Table of band gap and density for crystals that contain selenium

Values of band gap and density for 8 crystals that contain selenium are given below. They were computed with VASP 6.6.1 using PBEsol.

```json
[
  {"crystal": "TeSe3", "structure": "Cmmm", "band gap (eV)": 0.00, "density (g/cm³)": 6.3},
  {"crystal": "TiSe2", "structure": "P4_2/nmc", "band gap (eV)": 0.00, "density (g/cm³)": 5.5},
  {"crystal": "Cu6SeO5", "structure": "Cm", "band gap (eV)": 0.00, "density (g/cm³)": 6.3},
  {"crystal": "Hg5Se2S3", "structure": "R-3m", "band gap (eV)": 0.00, "density (g/cm³)": 9.8},
  {"crystal": "Ba2HfSe4", "structure": "I4/mmm", "band gap (eV)": 0.36, "density (g/cm³)": 6.1},
  {"crystal": "MgZnTeSe", "structure": "Pmm2", "band gap (eV)": 1.20, "density (g/cm³)": 4.5},
  {"crystal": "Mg7HgTe2Se6", "structure": "Amm2", "band gap (eV)": 1.39, "density (g/cm³)": 4.1},
  {"crystal": "Mg4Se3O", "structure": "Pm-3m", "band gap (eV)": 1.46, "density (g/cm³)": 4.0}
]
```

A higher density mostly goes with a smaller band gap. Ba2HfSe4 departs from the tendency relative to TiSe2: density 6.1 g/cm³ against 5.5 g/cm³, band gap 0.36 eV against 0.00 eV. Its band gap is thus larger although its density is higher. The highest density in the table is that of Hg5Se2S3 (9.8 g/cm³), the lowest that of Mg4Se3O (4.0 g/cm³).